# Films with (001) faces: surface energy, work function and mean nearest-neighbour distance

Below you'll find the surface energy, work function and mean nearest-neighbour distance of 7 films with (001) faces. Everything was calculated in CP2K 2026.2 at the PBE+D3 level.

```
crystal	crystal structure	film	surface energy (J/m²)	work function (eV)	mean nearest-neighbour distance (Å)
Sr2CuO3(001)	Immm	19.1 Å	0.8	2.1	2.16
LaSi(001)	Pnma	5.9 Å	1.2	2.9	2.71
LiAg2(001)	P2/m	6.7 Å	1.3	4.0	2.78
Ge5Pb(001)	C2/m	9.8 Å	0.9	4.2	2.56
CuAuSn2(001)	Pnnm	8.6 Å	1.0	4.5	2.70
LaB12(001)	Fm-3m	7.6 Å	3.7	4.7	1.76
GeO2(001)	I4_1/amd	11.4 Å	2.0	6.9	1.91
```

The range of work function runs from 2.1 eV for Sr2CuO3(001) up to 6.9 eV for GeO2(001). Roughly speaking, crystals with a higher surface energy tend to have a larger work function too. One exception is LaSi(001) against Ge5Pb(001): LaSi(001) has the higher surface energy (1.2 J/m² versus 0.9 J/m²), but its work function is smaller, 2.9 eV versus 4.2 eV.